Calculated longitudinal speed of sound and volume per atom of crystals of space group C2/m

The table below lists the longitudinal speed of sound and volume per atom of 8 crystals of space group C2/m, all calculated with MACE-MPA-0 in MACE.

<table>
<tr><th>crystal</th><th>longitudinal speed of sound (km/s)</th><th>volume per atom (Å³)</th></tr>
<tr><td>MnSb4</td><td>3.126</td><td>27.326</td></tr>
<tr><td>Sc3InN4</td><td>8.144</td><td>11.757</td></tr>
<tr><td>AlGa2Cu3O6</td><td>6.259</td><td>11.073</td></tr>
<tr><td>Zr2HfVS8</td><td>4.072</td><td>22.378</td></tr>
<tr><td>CoIr</td><td>5.439</td><td>12.909</td></tr>
<tr><td>Ti2VCrC4</td><td>9.874</td><td>9.189</td></tr>
<tr><td>ZrAl5C6</td><td>7.681</td><td>10.602</td></tr>
<tr><td>GeSn3O8</td><td>6.844</td><td>11.805</td></tr>
</table>

The volume per atom ranges from 9.189 Å³ for Ti2VCrC4 up to 27.326 Å³ for MnSb4. On the whole, the longitudinal speed of sound is lower where the volume per atom is larger, although this is a tendency and not a strict rule. One exception: Sc3InN4 has a larger volume per atom than AlGa2Cu3O6 (11.757 Å³ against 11.073 Å³), while its longitudinal speed of sound is higher (8.144 km/s against 6.259 km/s). It should be remembered that not all of these crystals are known to be makeable. Calculations of this kind cannot settle that, and some exist only on paper.